Worked example: distance to the site's neighbours, change in volume per atom and density of states near the Fermi level of point defects in crystals that contain tantalum

The distance to the site's neighbours, change in volume per atom and density of states near the Fermi level of 14 point defects in crystals that contain tantalum appear in the table that follows. They come from calculations with r2SCAN, carried out in VASP.

```
crystal    crystal structure                      defect  mean distance to neighbours (Å)  change in volume (%)  DOS within 0.4 eV of the Fermi level (states/eV per atom)
TaNbCN                  Pmm2                       25% P                            2.490                 6.613                                                      0.340
TaNbN                   P31m                    16.7% Sb                            2.569                 2.874                                                      0.364
Zr3Ta4C7                C2/m                     4.76% P                            2.456                 2.183                                                      0.277
TaMoCN                  P3m1                    11.1% Sb                            2.488                 1.974                                                      0.336
Ta                       bcc                    6.25% Hf                            2.918                 1.220                                                      1.268
Ta3AlC2             P6_3/mmc                    5.56% Zr                            2.270                 0.902                                                      0.217
TaSi2                 P6_222  Al-doped, cell of 27 atoms                            2.855                 0.684                                                      0.277
Ta4CN2                I4/mmm                       25% O                            2.273                 0.447                                                      0.362
HfTaNb2C4               Cmmm                       25% O                            2.358                 0.262                                                      0.269
TaNb3C2N2               Pmm2                     12.5% O                            2.280                 0.044                                                      0.484
TaPt3                   Pmmn                    4.17% Zn                            2.785                -0.193                                                      0.450
Ta2NbN3                  P-6   W-doped, cell of 36 atoms                            2.152                -0.317                                                      0.165
Ta2NbRu3              P4/mmm  Sn-doped, cell of 24 atoms                            2.961                -0.458                                                      0.855
Ta2Al5Ag              P4/mmm  Cu-doped, cell of 32 atoms                            2.784                -1.228                                                      0.488
```

Looking down the density of states near the Fermi level column, the values run from 0.165 states/eV per atom for W-doped Ta2NbN3 up to 1.268 states/eV per atom for Ta with 6.25% Hf. The density of states near the Fermi level and the distance to the site's neighbours broadly rise together: the crystals with a higher density of states near the Fermi level are, for the most part, those with a larger distance to the site's neighbours. This does not hold for every pair. Although the density of states near the Fermi level of TaNb3C2N2 with 12.5% O (0.484 states/eV per atom) is higher than that of Al-doped TaSi2 (0.277 states/eV per atom), the distance to the site's neighbours of TaNb3C2N2 with 12.5% O is smaller: 2.280 Å against 2.855 Å. Compare TaNb3C2N2 with 12.5% O and Cu-doped Ta2Al5Ag. Their densities of states near the Fermi level are nearly equal (0.484 states/eV per atom and 0.488 states/eV per atom), whereas the distance to the site's neighbours is 2.280 Å for the one and 2.784 Å for the other.